For this table I ran the unnamed code with HSE03 on 7 point defects in crystals that contain nitrogen and took their maximum atomic spin moment and gap between filled and empty levels from the output. Before these calculations I had relaxed the crystal structures with PBEsol.

\begin{tabular}{lrrrr}
\hline
crystal & crystal structure & defect & max. spin moment of an atom (μB) & gap between filled and empty levels (eV) \\
\hline
Ge5SnN8 & Pm & Ge vacancy (site 1 of 5), cell of 27 atoms & 0.7 & 0.67 \\
ZrHf2Sn3N8 & P1 & Sn vacancy (site 3 of 3), cell of 27 atoms & 0.6 & 0.59 \\
Hf3N2O3 & Cmcm & Nb-doped, cell of 32 atoms & 0.5 & 1.25 \\
Y6AlInN8 & C2/m & Y vacancy (site 3 of 3), cell of 31 atoms & 0.4 & 0.00 \\
Y3ScAl4In4N12 & P3m1 & In vacancy (site 1 of 2), cell of 23 atoms & 0.4 & 0.00 \\
Si3Ge3N8 & Cc & N-on-Si antisite (site 1 of 3), cell of 28 atoms & 0.3 & 1.40 \\
InBiC3N6 & R3c & Si-doped, cell of 44 atoms & 0.2 & 0.51 \\
\hline
\end{tabular}

Maximum atomic spin moment and gap between filled and empty levels don't seem to be connected here in any obvious way.